# Crystals of space group P4/mmm: elastic constant C33, elastic constant C13 and maximum zone-centre phonon frequency without LO shift

The table lists elastic constant C33, elastic constant C13 and maximum zone-centre phonon frequency without LO shift for 9 crystals of space group P4/mmm, calculated with PBEsol in the unnamed plane-wave code.

| crystal | C33 (GPa) | C13 (GPa) | max. phonon at Γ, no LO shift (cm⁻¹) |
|---|---|---|---|
| ZrTiC2 | 519.9 | 108.9 | 639.09 |
| TiTa3Ru2 | 293.2 | 182.4 | 281.23 |
| Ba2YNbO6 | 278.7 | 63.0 | 755.83 |
| Al4Ni3Ru | 263.6 | 145.8 | 423.17 |
| Ba2SnPbO6 | 249.0 | 65.7 | 642.24 |
| AlCu2Mo | 205.1 | 158.7 | 308.16 |
| TiAlCu2 | 183.7 | 119.3 | 289.44 |
| Al3NiAg2 | 134.4 | 111.9 | 341.25 |
| Sr6GeSN2 | 106.7 | 20.1 | 425.52 |

- Ba2YNbO6 has the highest maximum zone-centre phonon frequency without LO shift in the table (755.83 cm⁻¹), TiTa3Ru2 the lowest (281.23 cm⁻¹).
- In most cases, the higher the maximum zone-centre phonon frequency without LO shift, the lower the elastic constant C13.
- Ba2SnPbO6 and Sr6GeSN2 depart from this. The maximum zone-centre phonon frequency without LO shift of Ba2SnPbO6 is higher (642.24 cm⁻¹ against 425.52 cm⁻¹), but its elastic constant C13 is higher (65.7 GPa against 20.1 GPa).
- Similar maximum zone-centre phonon frequency without LO shift, different elastic constant C13: Al4Ni3Ru (423.17 cm⁻¹, 145.8 GPa) and Sr6GeSN2 (425.52 cm⁻¹, 20.1 GPa).

Calculations of this kind do not determine which crystals can be made. Some of those listed exist only on paper.